Crystals that contain selenium: bulk modulus and Debye temperature

We calculated the bulk modulus and Debye temperature of 10 crystals that contain selenium with Stillinger-Weber, using LAMMPS. The values are collected below.

| crystal | structure | bulk modulus (GPa) | elastic Debye temperature (K) |
|---|---|---|---|
| Hg5Te3Se2 | Cm | 45.71 | 147.55 |
| CdHg4Te4Se | P1 | 44.13 | 152.63 |
| Cd3HgTe2SeS | Cm | 48.22 | 204.24 |
| CdHg2SeS2 | Cmc2_1 | 61.47 | 219.87 |
| Zn2Hg2SeS3 | Pmm2 | 70.15 | 223.49 |
| Zn2Cd2TeSe3 | Fmm2 | 60.19 | 256.98 |
| Cd4TeSeS2 | I-42m | 53.99 | 264.18 |
| Zn3CdSe4 | P-4m2 | 61.70 | 265.83 |
| ZnCd2HgSe2S2 | P3m1 | 62.94 | 267.22 |
| Zn3CdSe3S | R3m | 73.79 | 301.62 |

- The bulk modulus and the Debye temperature tend to rise together: where the bulk modulus is higher, the Debye temperature is usually higher.
- CdHg2SeS2 and Cd4TeSeS2 break the pattern. CdHg2SeS2 has the higher bulk modulus, 61.47 GPa to 53.99 GPa, but its Debye temperature is lower, 219.87 K to 264.18 K.
- Among the 6 crystals that contain mercury, the Debye temperature averages 202.50 K. The other crystals average 272.15 K.